Below you will find mean nearest-neighbour distance and layer spacing of 10 sheets that contain germanium. The numbers come from PBE+D3(BJ) calculations run in VASP.

\begin{tabular}{lrrr}
\hline
crystal & form & mean nearest-neighbour distance (Å) & layer spacing (Å) \\
\hline
GeSnSb4Te8 & 2 layers & 2.97 & 13.801 \\
Al2GePbI2 & parallel, I over I & 2.83 & 12.664 \\
ZnSiGe2Te2 & 2 layers & 2.50 & 10.956 \\
LaYGeI2 & 2 layers & 3.06 & 10.603 \\
GeSeS & parallel, S over Se & 2.48 & 6.560 \\
GeSe2 & 2 layers & 2.57 & 5.951 \\
GeSn3Se4S4 & 2 layers & 2.56 & 5.906 \\
GeSn2Se4S2 & 2 layers & 2.58 & 5.896 \\
CdGeCl6 & 2 layers & 2.37 & 5.814 \\
GeS2 & 4 layers & 2.25 & 5.446 \\
\hline
\end{tabular}

In most cases a larger layer spacing goes along with a larger mean nearest-neighbour distance. The trend breaks for ZnSiGe2Te2 and GeSn2Se4S2. With 10.956 Å against 5.896 Å, the layer spacing of ZnSiGe2Te2 is larger, while its mean nearest-neighbour distance of 2.50 Å is smaller than the 2.58 Å of GeSn2Se4S2. The largest layer spacing in the table belongs to GeSnSb4Te8, at 13.801 Å, and the smallest to GeS2, at 5.446 Å.